# Longitudinal speed of sound and entropy at 298 K of crystals that contain gallium

The following table holds calculated longitudinal speed of sound and entropy at 298 K for 9 crystals that contain gallium. We run all calculations with PET-OMAD-S in UPET 0.3.1.

```
crystal             longitudinal speed of sound (km/s)  entropy at 298 K (J/(K·mol of atoms))
Al2GaN3 (I-4m2)                                    8.9                                  12.67
GaAlN2 (R3m)                                       8.4                                  13.40
GaN (zinc blende)                                  7.2                                  16.75
Ga3SbP2 (P3m1)                                     4.9                                  31.26
Al2GaSb2As (I-4m2)                                 4.5                                  33.59
Ga3Sb2P (Imm2)                                     4.3                                  35.05
Ga2SbAs (P-4m2)                                    4.2                                  36.04
GaAs (NiAs type)                                   3.8                                  43.18
LiGaTe2 (I-42d)                                    3.0                                  38.52
```

Al2GaN3 shows the highest longitudinal speed of sound in the table, at 8.9 km/s, while LiGaTe2 has the lowest, at 3.0 km/s. As a rule, where the longitudinal speed of sound is higher, the entropy at 298 K is lower.

The tendency does not hold for GaAs and LiGaTe2. With 3.8 km/s against 3.0 km/s, GaAs has the higher longitudinal speed of sound, yet its entropy at 298 K (43.18 J/(K·mol of atoms)) is higher than that of LiGaTe2 (38.52 J/(K·mol of atoms)). The 3 crystals that contain nitrogen have a mean longitudinal speed of sound of 8.2 km/s, the others one of 4.1 km/s.